The gap between filled and empty levels and maximum atomic spin moment of 7 point defects in crystals that contain oxygen were calculated with HSE06 in the unnamed plane-wave code and are listed below. All structures were first relaxed with r2SCAN+rVV10.

```
crystal  crystal structure                        defect  gap between filled and empty levels (eV)  max. spin moment of an atom (μB)
NiIClO8                 R3     N-doped, cell of 33 atoms                                       2.5                               1.7
MoO3                  Pnma                        25% Li                                       2.2                               0.8
HgO                 P3_221    Ni-doped, cell of 24 atoms                                       1.8                               1.7
SrBi2O4               C2/m    Cd-doped, cell of 28 atoms                                       1.7                               0.7
PdN2O6              P2_1/c    Ge-doped, cell of 36 atoms                                       1.7                               0.5
CuSiO3                Pmma    Bi-doped, cell of 30 atoms                                       1.5                               0.8
MgO              rock salt  Mg vacancy, cell of 53 atoms                                       0.0                               0.2
```

The gap between filled and empty levels tends to be larger where the maximum atomic spin moment is larger. Bi-doped CuSiO3 and Cd-doped SrBi2O4 go against this. Bi-doped CuSiO3 has the larger maximum atomic spin moment (0.8 μB against 0.7 μB), yet its gap between filled and empty levels is smaller: 1.5 eV against 1.7 eV.